## Calculated density and mean nearest-neighbour distance of crystals that contain titanium

I calculated the density and mean nearest-neighbour distance of 14 crystals that contain titanium with PBE, using VASP 6.6.1, and put the results in the table below. The average atomic mass is fixed by the formula, so it doesn't depend on the calculations.

| crystal | structure | mean atomic mass (u) | density (g/cm³) | mean nearest-neighbour distance (Å) |
|---|---|---|---|---|
| ZrTiPb2O6 | I4mm | 65 | 7.674 | 2.05 |
| Ti2GaFeCo2 | Cmcm | 57 | 7.179 | 2.46 |
| Zr2TiN3 | P2/m | 45 | 6.623 | 2.21 |
| BaTiSnPbO6 | Aem2 | 61 | 6.614 | 2.06 |
| Ti2Al2Ni2CuRu | P4mm | 54 | 6.606 | 2.57 |
| TiV2WSe8 | C2/m | 80 | 6.557 | 2.51 |
| HfTiMo2O8 | P2 | 46 | 5.837 | 2.00 |
| Ti2AgSbO6 | R3 | 42 | 5.109 | 1.99 |
| HfTi3Si8 | Imm2 | 46 | 5.085 | 2.52 |
| KNaLa2Ti4O12 | Imm2 | 36 | 4.950 | 2.06 |
| Sr2Ti2Se3O3 | Cmmm | 56 | 4.928 | 2.37 |
| TiFeS2 | P-3m1 | 42 | 4.811 | 2.43 |
| Li2TiCu2S4 | I-42m | 35 | 3.174 | 2.33 |
| TiSiO4 | P-3m1 | 23 | 1.882 | 1.70 |

Of all the entries, ZrTiPb2O6 comes out with the highest density (7.674 g/cm³), while the lowest density belongs to TiSiO4 (1.882 g/cm³). As a rough trend, the entries with a higher mean atomic mass also have a higher density. It doesn't hold for every pair. For Sr2Ti2Se3O3 I get a mean atomic mass of 56 u and a density of 4.928 g/cm³, for Zr2TiN3 a mean atomic mass of 45 u and a density of 6.623 g/cm³, so Sr2Ti2Se3O3 has the higher mean atomic mass but its density is lower. Sr2Ti2Se3O3 has heavier atoms than Zr2TiN3, yet it is less dense. The reason is that each atom in Sr2Ti2Se3O3 occupies 18.732 Å³, while in Zr2TiN3 it occupies 11.381 Å³.